Debye temperature, volume per atom and minimum optical phonon frequency in crystals of four elements, calculated values

Values of Debye temperature, volume per atom and minimum optical phonon frequency for 8 crystals of four elements. They were calculated in tblite with GFN1-xTB. Mean atomic mass does not depend on the calculations. The formula fixes it.

```
crystal,structure,mean atomic mass (u),elastic Debye temperature (K),volume per atom (Å³),min. optical phonon at Γ (cm⁻¹)
AlGa6Sb2As5,Cm,76,261.09,24.962,27
Al3Ga3SbAs5,P3m1,66,261.72,23.574,24
Al4In3As3P4,R3m,57,270.93,23.323,11
AlGa6As5P2,Cm,63,299.85,23.227,54
Al2InAsP2,I-4m2,51,316.91,22.865,59
Al4SbAsP2,R3m,46,264.85,22.184,15
AlGa3In2P6,Cm,54,276.03,21.122,42
Al6As3P2N,P31m,39,382.85,19.614,69
```

Al6As3P2N has the highest minimum optical phonon frequency in the table, 69 cm⁻¹. Al4In3As3P4 has the lowest minimum optical phonon frequency, 11 cm⁻¹. Minimum optical phonon frequency and Debye temperature tend to rise together. Where the minimum optical phonon frequency is higher, the Debye temperature is mostly higher. An example that breaks the trend is AlGa6Sb2As5, whose minimum optical phonon frequency of 27 cm⁻¹ is higher than the 11 cm⁻¹ of Al4In3As3P4, but whose Debye temperature of 261.09 K is lower than the 270.93 K of Al4In3As3P4. Split the table by whether the crystals contain antimony. The 3 that do have a mean minimum optical phonon frequency of 22 cm⁻¹. The others average 47 cm⁻¹.